Table of computed distance to the site's neighbours, change in volume per atom and substitution energy for antimony-doped crystals that contain sulfur

This table gives calculated values of the distance to the site's neighbours, change in volume per atom and substitution energy for 11 antimony-doped crystals that contain sulfur. The calculations used rVV10 and were carried out in the unnamed plane-wave code.

| crystal | crystal structure | defect | mean distance to neighbours (Å) | change in volume (%) | substitution energy (eV) |
|---|---|---|---|---|---|
| NbWS4 | P-6m2 | Sb-doped, cell of 24 atoms | 2.64 | 3.11 | 4.7 |
| CrMo3Se4S4 | P3m1 | Sb-doped, cell of 36 atoms | 2.65 | 2.76 | 4.6 |
| WMoTe2S2 | Cm | Sb-doped, cell of 36 atoms | 2.85 | 2.64 | 4.2 |
| HfS3 | P2_1/m | Sb-doped, cell of 32 atoms | 2.91 | 2.09 | 3.8 |
| NbS2 | CdI2 type | Sb-doped, cell of 27 atoms | 2.58 | 2.87 | 2.8 |
| GaS | P6_3/mmc | Sb-doped, cell of 32 atoms | 2.65 | 2.47 | 2.6 |
| TaS2 | P6_3/mmc | Sb-doped, cell of 24 atoms | 2.94 | 1.15 | 2.5 |
| SiS2 | P2_1/c | Sb-doped, cell of 36 atoms | 2.53 | 2.96 | 2.4 |
| Sn4Se7S | P3m1 | Sb-doped, cell of 36 atoms | 3.00 | 0.16 | 1.2 |
| HfWTe2S2 | P3m1 | Sb-doped, cell of 24 atoms | 2.84 | 0.25 | 0.8 |
| BiS2 | C2/m | Sb-doped, cell of 36 atoms | 2.76 | -0.12 | 0.3 |

- Of all the entries, Sb-doped Sn4Se7S shows the largest distance to the site's neighbours (3.00 Å), while Sb-doped SiS2 shows the smallest distance to the site's neighbours (2.53 Å).
- The table shows a tendency for the distance to the site's neighbours to decrease as the change in volume per atom increases, such that crystals with a larger change in volume per atom mostly have a smaller distance to the site's neighbours.
- One deviation concerns Sb-doped HfS3 and Sb-doped BiS2. The change in volume per atom is larger for Sb-doped HfS3, at 2.09 % against -0.12 %, but the distance to the site's neighbours of Sb-doped HfS3, 2.91 Å, is larger than that of Sb-doped BiS2, 2.76 Å.

Energies are given for neutral defects, with the pure elements serving as the reference for atoms added or removed.